**Results of a calculation of Fermi velocity and formation energy for crystals that contain tin**

In a series of unnamed-code calculations with PBE, the Fermi velocity and formation energy were determined for 7 crystals that contain tin, and the table summarizes the outcome.

```
crystal	mean Fermi velocity (×10⁵ m/s)	formation energy (eV/atom)
InSn (NiAs type)	10.010	0.1028
Cu2AgSn (P4/mmm)	10.813	0.0781
GaSn (CsCl type)	13.416	0.0569
InSn (Cmme)	10.110	0.0255
NiCuAgSn (F-43m)	7.994	0.0156
HgGeSnO (R3m)	4.025	-0.1859
LiNi2Sn (Heusler)	5.216	-0.2641
```

As a rule, though not without exceptions, the crystals with a higher Fermi velocity are also those with a higher formation energy. Not all crystals follow the trend, as GaSn and InSn (NiAs type) show. The Fermi velocity is higher for GaSn (13.416 ×10⁵ m/s versus 10.010 ×10⁵ m/s), but the formation energy of GaSn, 0.0569 eV/atom, is lower than that of InSn (NiAs type), 0.1028 eV/atom. The calculated formation energy reaches its largest value for InSn (NiAs type), namely 0.1028 eV/atom, and its smallest for LiNi2Sn, namely −0.2641 eV/atom.